The table below lists the electron affinity, ionisation energy and band gap of 10 films that contain germanium, all calculated with LAK in VASP. The structures used here had been relaxed beforehand with a different method, r2SCAN.

```
crystal            crystal structure             film  electron affinity (eV)  ionisation energy (eV)  band gap (eV)
BaGeO3(001)               P2_12_12_1            6.4 Å                     1.3                   5.505          4.192
Li2GeO3(100)                  Cmc2_1           14.5 Å                     1.9                   6.571          4.623
Si5Ge(100)                      Imm2  3.9 Å, H-capped                     2.7                   5.315          2.642
CaGaGeH(11-20)                  P3m1           10.4 Å                     3.6                   4.272          0.670
Mg2Ge(311)              antifluorite           17.3 Å                     3.6                   3.825          0.180
GeSnTeSe(11-20)                  R3m            8.4 Å                     3.9                   4.866          0.980
Ge2SnTe2Se(11-20)               P3m1            6.3 Å                     4.1                   4.964          0.839
Li2GePbS4(100)                 I-42m           16.2 Å                     4.3                   6.615          2.343
GeO2(100)                     rutile           11.1 Å                     5.8                   8.895          3.074
TiGeO4(010)                     Cmmm           13.0 Å                     6.3                   8.168          1.897
```

The largest band gap in the table belongs to Li2GeO3(100) (4.623 eV). The smallest band gap belongs to Mg2Ge(311) (0.180 eV). There is a general tendency for the ionisation energy to be higher in crystals whose band gap is larger. Exceptions exist. Take BaGeO3(001): its band gap, 4.192 eV, is larger than that of TiGeO4(010), 1.897 eV. Yet its ionisation energy, 5.505 eV, is lower than that of TiGeO4(010), 8.168 eV. Likewise, the band gap of Li2GeO3(100) (4.623 eV) is larger than that of GeO2(100) (3.074 eV), yet the ionisation energy of Li2GeO3(100) is lower, at 6.571 eV against 8.895 eV.